For 6 films with (101) faces that contain boron, we calculated the surface energy and density of states near the Fermi level with PBEsol, using VASP. The results are collected in the table that follows.

| crystal | crystal structure | film | surface energy (J/m²) | DOS within 0.2 eV of the Fermi level (states/eV per atom) |
|---|---|---|---|---|
| W2B(101) | I4/mcm | 5.4 Å | 3.69 | 0.735 |
| YB2C2(101) | P4/mbm | 5.8 Å | 2.14 | 0.340 |
| Ni2B(101) | I4/mcm | 6.4 Å | 2.66 | 0.650 |
| BaIr2B2(101) | I4/mmm | 3.7 Å | 1.62 | 0.503 |
| Co2B(101) | I4/mcm | 7.9 Å | 3.14 | 1.215 |
| Fe2B(101) | I4/mcm | 4.8 Å | 3.12 | 0.830 |

As a rule of thumb, the surface energy follows the density of states near the Fermi level here. A crystal whose density of states near the Fermi level is higher mostly has a surface energy that is higher. Compare BaIr2B2(101) and YB2C2(101): the density of states near the Fermi level is higher for BaIr2B2(101) (0.503 states/eV per atom, against 0.340 states/eV per atom), while the surface energy is lower (1.62 J/m², against 2.14 J/m²). Of all the crystals in the table, W2B(101) has the highest surface energy, at 3.69 J/m², and BaIr2B2(101) has the lowest, at 1.62 J/m².